# Transverse speed of sound and mean nearest-neighbour distance of crystals of space group Pm-3m

Values for transverse speed of sound and mean nearest-neighbour distance of 9 crystals of space group Pm-3m come from SevenNet-l3i5 calculations run in SevenNet 0.13.0.

| crystal | transverse speed of sound (km/s) | mean nearest-neighbour distance (Å) |
|---|---|---|
| Mn4N | 3.44 | 2.0267 |
| TiV3N4 | 3.07 | 2.0810 |
| Ti3VN4 | 4.57 | 2.1149 |
| FeNi3O4 | 3.83 | 2.1321 |
| Ti3NbN4 | 4.49 | 2.1550 |
| Hf3VN4 | 2.98 | 2.2414 |
| La3GaO | 1.69 | 2.7325 |
| La3ScO | 1.79 | 2.7578 |
| Te | 1.05 | 3.1969 |

The mean nearest-neighbour distance ranges from 2.0267 Å for Mn4N to 3.1969 Å for Te. A larger mean nearest-neighbour distance usually goes with a lower transverse speed of sound. Ti3NbN4 and TiV3N4 go against this: Ti3NbN4 has the larger mean nearest-neighbour distance (2.1550 Å vs 2.0810 Å), yet its transverse speed of sound is higher (4.49 km/s vs 3.07 km/s). The mean nearest-neighbour distance of TiV3N4 and Ti3VN4 is nearly the same, 2.0810 Å vs 2.1149 Å, while the transverse speed of sound is 3.07 km/s vs 4.57 km/s.